Listed below are 16 films with (11-20) faces with their minimum direct gap, electron affinity and ionisation energy. All values were calculated with HSE06@PBE, using GPAW. The structures had been relaxed beforehand with PBEsol.

```
crystal           crystal structure                   film  minimum direct gap (eV)  electron affinity (eV)  ionisation energy (eV)
Li2In2S3O(11-20)                  –  8 Å, O at the surface                     3.42                     3.1                    6.50
NaYSO(11-20)                   P3m1                  6.4 Å                     3.85                     1.8                    5.56
CdSe(11-20)                wurtzite                  6.5 Å                     2.59                     3.8                    6.38
MgZnO2(11-20)                  P3m1                  8.2 Å                     3.91                     3.3                    7.21
InAlN2(11-20)                   R3m                  5.0 Å                     1.71                     4.2                    5.77
AlBAsN(11-20)                   R3m                  9.8 Å                     1.64                     3.6                    5.06
AlGaSbAs(11-20)                P3m1                  6.2 Å                     1.41                     4.4                    5.36
Zn4TeSe2S(11-20)               P3m1                 10.0 Å                     2.54                     3.3                    5.85
KBiS2(11-20)                   R-3m                  6.1 Å                     1.36                     3.2                    4.60
Al2InP3(11-20)                 P3m1                  5.9 Å                     1.33                     4.7                    6.02
AlP(11-20)                 wurtzite                 11.6 Å                     2.56                     3.7                    6.24
Zn2HgTe3(11-20)                P3m1                  6.6 Å                     2.12                     3.4                    5.56
Al2O3(11-20)                    R3m                  9.1 Å                     5.23                     2.9                    8.05
BaTaSbO6(11-20)                P312                  5.4 Å                     4.41                     3.3                    7.68
CdPbS2(11-20)                  R-3m                  4.0 Å                     3.08                     2.9                    5.67
AlInSe3(11-20)                  R3c                 13.3 Å                     1.65                     4.8                    6.46
```

Broadly, as the minimum direct gap rises here, the electron affinity falls. One exception: CdSe(11-20) has a larger minimum direct gap than KBiS2(11-20), 2.59 eV against 1.36 eV, but a larger electron affinity, 3.8 eV against 3.2 eV. The 5 crystals that contain sulfur have a mean electron affinity of 2.9 eV. The others average 3.8 eV.